Below are 6 crystals of space group R-3. We calculated their minimum direct gaps with optB88-vdW, using SIESTA. Before these calculations, the structures were relaxed with a different method, PBE. Note the difference: the mean atomic mass is not computed. It is fixed by the formula.

| crystal | minimum direct gap (eV) | mean atomic mass (u) |
|---|---|---|
| SrSnB2O6 | 3.944 | 32 |
| CaSnB2O6 | 3.884 | 28 |
| MgSnB2O6 | 3.537 | 26 |
| MgCdC2S6 | 1.349 | 35 |
| ZnCdC2S6 | 1.219 | 39 |
| CdHgC2S6 | 1.024 | 53 |

Of all crystals in the table, SrSnB2O6 has the largest minimum direct gap (3.944 eV). CdHgC2S6 has the smallest minimum direct gap (1.024 eV). Compare the mean atomic mass and minimum direct gap columns. Mostly, where the mean atomic mass is higher, the minimum direct gap is smaller. Compare SrSnB2O6 (mean atomic mass 32 u, minimum direct gap 3.944 eV) with MgSnB2O6 (mean atomic mass 26 u, minimum direct gap 3.537 eV). SrSnB2O6 has the higher mean atomic mass, yet the larger minimum direct gap. Down one group, with all else fixed: MgSnB2O6 3.537 eV, CaSnB2O6 3.884 eV, SrSnB2O6 3.944 eV. The minimum direct gap increases at each step.